Elastic constant C44 and formation energy of crystals of space group P4/mmm from calculation

We calculate the elastic constant C44 and formation energy of 19 crystals of space group P4/mmm with r2SCAN, using VASP, and collect the results in the table below. The formula alone fixes the mean atomic mass, so this column does not come from the calculations.

| crystal | mean atomic mass (u) | C44 (GPa) | formation energy (eV/atom) |
|---|---|---|---|
| BaTaNO2 | 72.9 | 131 | −2.6194 |
| ZrHfN2 | 74.4 | 128 | −1.9823 |
| K2PtCl4 | 59.3 | 8 | −1.5672 |
| ScInN2 | 46.9 | 141 | −1.0265 |
| HfTaC2 | 95.9 | 204 | −0.9723 |
| Al4GaIr5 | 113.9 | 126 | −0.9379 |
| CsMg4As2P | 51.4 | 13 | −0.8256 |
| CuSnPF | 58.1 | 23 | −0.7300 |
| Li6BiAs | 40.7 | 49 | −0.6812 |
| GaPd5P | 90.4 | 67 | −0.5866 |
| Al4GaCo5 | 47.2 | 156 | −0.4970 |
| HfTaSi2 | 103.9 | 37 | −0.3066 |
| NbRu | 97.0 | 51 | −0.2375 |
| GeSnS2 | 63.9 | 23 | −0.2256 |
| MnGa2 | 64.8 | 55 | −0.1621 |
| TaNbSi2 | 82.5 | 39 | −0.1375 |
| Ge2TeS | 76.2 | 28 | 0.0274 |
| MnSi2 | 37.0 | 116 | 0.0791 |
| NiRu | 79.9 | 190 | 0.1803 |

The mean atomic mass goes up and down with no clear dependence on the elastic constant C44. The elastic constant C44 is 128 GPa for ZrHfN2 and 126 GPa for Al4GaIr5, almost equal. The mean atomic mass, however, is 74.4 u for ZrHfN2 and 113.9 u for Al4GaIr5.

The elastic constant C44 ranges from 8 GPa for K2PtCl4 up to 204 GPa for HfTaC2. If you average the elastic constant C44 over the 3 crystals that contain nitrogen, you get 133 GPa. For the remaining crystals you get 74 GPa.